## Mean nearest-neighbour distance, maximum zone-centre phonon frequency without LO shift, minimum optical phonon frequency and formation energy across a set of crystals that contain tungsten

For 16 crystals that contain tungsten we list here the mean nearest-neighbour distance, maximum zone-centre phonon frequency without LO shift, minimum optical phonon frequency and formation energy, which were obtained from calculations with SevenNet-0, carried out in SevenNet 0.13.0.

| crystal | structure | mean nearest-neighbour distance (Å) | max. phonon at Γ, no LO shift (cm⁻¹) | min. optical phonon at Γ (cm⁻¹) | formation energy (eV/atom) |
|---|---|---|---|---|---|
| GaPt2W | Heusler | 2.7482 | 135.3 | -38.7 | -0.233 |
| Nb2W3 | I4/mmm | 2.7810 | 167.5 | 42.4 | -0.093 |
| TaCuW2 | P4mm | 2.6813 | 173.7 | 77.7 | 0.054 |
| Nb4WMo5 | P4/mmm | 2.7889 | 217.9 | 37.1 | -0.178 |
| CoNiW2 | Pmmm | 2.6278 | 231.8 | 16.7 | -0.008 |
| PdWGe | P-62m | 2.4941 | 273.1 | -80.9 | -0.028 |
| NbWSi4 | Cmmm | 2.6607 | 324.6 | 91.2 | -0.418 |
| WMoSi3Ge | Amm2 | 2.6237 | 339.0 | 72.7 | -0.381 |
| TiWSi4 | Amm2 | 2.5538 | 354.5 | 112.7 | -0.433 |
| Ti3WSi8 | Amm2 | 2.5050 | 376.6 | 20.7 | -0.451 |
| Co2W2CS | Pmn2_1 | 2.0461 | 573.5 | -73.9 | 0.072 |
| CrWCN | R3m | 2.0721 | 625.9 | -175.5 | -0.107 |
| TiWC | P3m1 | 2.1100 | 630.1 | 188.0 | -0.558 |
| WMo7N8 | Cm | 2.1418 | 642.0 | 67.8 | -0.457 |
| TiWB3 | Cmcm | 1.9945 | 708.4 | 52.7 | -0.679 |
| Cr2WB3 | Cmcm | 1.9963 | 788.0 | 88.2 | -0.564 |

The mean nearest-neighbour distances range from 1.9945 Å for TiWB3 up to 2.7889 Å for Nb4WMo5. Comparing the mean nearest-neighbour distance with the maximum zone-centre phonon frequency without LO shift, one finds that a larger mean nearest-neighbour distance goes with a lower maximum zone-centre phonon frequency without LO shift in most of the table. Compare WMo7N8 and Co2W2CS. Although the mean nearest-neighbour distance of WMo7N8 is larger (2.1418 Å against 2.0461 Å), its maximum zone-centre phonon frequency without LO shift (642.0 cm⁻¹) is higher than the 573.5 cm⁻¹ of Co2W2CS. As the table of phonon frequencies is read, it should be kept in mind that a negative number represents an imaginary frequency, which in turn means that the structure cannot be stable in this form.